### Formation energy and volume per atom of crystals of space group P3m1: calculated values

In the table that follows, 18 crystals of space group P3m1 are listed together with their formation energy and volume per atom. These values were not measured but calculated, with PET-MAD-S 1.6+D3(BJ) in UPET. The mean atomic mass listed in the table followed from the formula alone, not from the calculations.

```
crystal     formation energy (eV/atom)  volume per atom (Å³)  mean atomic mass (u)
AgAuIBr                         -0.253                 29.00                   128
GaInTeSe                        -0.546                 29.77                    98
Ga2TeSe                         -0.536                 27.29                    87
ZnHgS2                          -0.625                 22.27                    83
ZrSnSe3S                        -1.080                 25.17                    80
Ga4TeSe2S                       -0.625                 24.95                    75
AlGa4InAs6                      -0.428                 23.40                    73
MoSeS                           -0.903                 19.16                    69
YAgS2                           -1.638                 22.98                    65
Zn3Se2S                         -0.914                 21.29                    64
AlInAsP                         -0.456                 23.94                    62
GaInP2                          -0.393                 22.62                    62
Zn2PBr                          -0.545                 23.11                    60
Ga4SeS3                         -0.800                 22.11                    57
GeSnS4                          -0.461                 21.31                    53
ZnSnN2                          -0.066                 13.41                    53
Zn6SeS5                         -1.018                 19.77                    53
SiSeS                           -0.544                 19.60                    46
```

Among the crystals of the table, GaInTeSe had the largest volume per atom, at 29.77 Å³, and ZnSnN2 the smallest, at 13.41 Å³. Where the mean atomic mass was higher, the volume per atom was mostly larger too.

This did not hold for ZnHgS2 and AlInAsP. The mean atomic mass of ZnHgS2 was higher (83 u against 62 u), while its volume per atom was smaller (22.27 Å³ against 23.94 Å³). Crystals that contain tellurium, of which there were 3, had a mean volume per atom of 27.34 Å³, compared with 21.94 Å³ for all others.